In this table you will find 10 crystals of three elements. I computed their density of states near the Fermi level, band gap and mean nearest-neighbour distance with vdW-DF2, running SIESTA 5.4.2.

| crystal | structure | DOS within 0.2 eV of the Fermi level (states/eV per atom) | band gap (eV) | mean nearest-neighbour distance (Å) |
|---|---|---|---|---|
| MgNi3B | Pm-3m | 0.776 | 0.0 | 2.14 |
| Ti2CN | R-3m | 0.386 | 0.0 | 2.19 |
| TaWN2 | Pmm2 | 0.441 | 0.0 | 2.26 |
| LiY6In | P-6m2 | 1.561 | 0.0 | 3.44 |
| Ti3VB4 | Pm | 0.523 | 0.0 | 2.09 |
| TiIrO4 | I-4m2 | 0.630 | 0.0 | 2.01 |
| CaLiY6 | P-6m2 | 2.052 | 0.0 | 3.56 |
| Hf2CN | R-3m | 0.248 | 0.0 | 2.33 |
| TiTaC2 | R-3m | 0.327 | 0.0 | 2.24 |
| ZrTaC2 | R-3m | 0.275 | 0.0 | 2.32 |

Knowing the mean nearest-neighbour distance of a crystal in this table tells us little about its density of states near the Fermi level. The mean nearest-neighbour distance ranges from 2.01 Å for TiIrO4 up to 3.56 Å for CaLiY6.